Listed: distance to the site's neighbours, change in volume per atom and maximum gap near the Fermi level of 8 gallium-doped crystals, computed with PBEsol in VASP.

| crystal | crystal structure | defect | mean distance to neighbours (Å) | change in volume (%) | max. gap near the Fermi level (eV) |
|---|---|---|---|---|---|
| MgH2 | rutile | Ga-doped, cell of 48 atoms | 1.8533 | −0.021 | 2.51 |
| MgZn2CdO4 | Pm | Ga-doped, cell of 32 atoms | 1.8914 | 0.473 | 0.74 |
| Si3Ge3N8 | Imm2 | Ga-doped, cell of 28 atoms | 2.0283 | 1.961 | 1.75 |
| Mg3CdTe3Se | Pmm2 | Ga-doped, cell of 32 atoms | 2.7225 | 0.253 | 1.25 |
| MgZnO2 | C2/m | Ga-doped, cell of 36 atoms | 2.0565 | 1.402 | 1.97 |
| SnO2 | P4_2/mnm | Ga-doped, cell of 24 atoms | 2.0070 | −1.522 | 1.13 |
| Al5As2P3 | R3m | Ga-doped, cell of 30 atoms | 2.4099 | −0.080 | 1.20 |
| Zn2Sn3O8 | P6_3mc | Ga-doped, cell of 26 atoms | 1.9483 | 1.407 | 0.91 |

Of all entries, Ga-doped Mg3CdTe3Se has the largest distance to the site's neighbours (2.7225 Å) and Ga-doped MgH2 the smallest (1.8533 Å). The distance to the site's neighbours and the maximum gap near the Fermi level vary independently of each other in this set, as far as can be seen. The mean distance to the site's neighbours is 1.9758 Å for the 4 crystals that contain oxygen and 2.2535 Å for all others.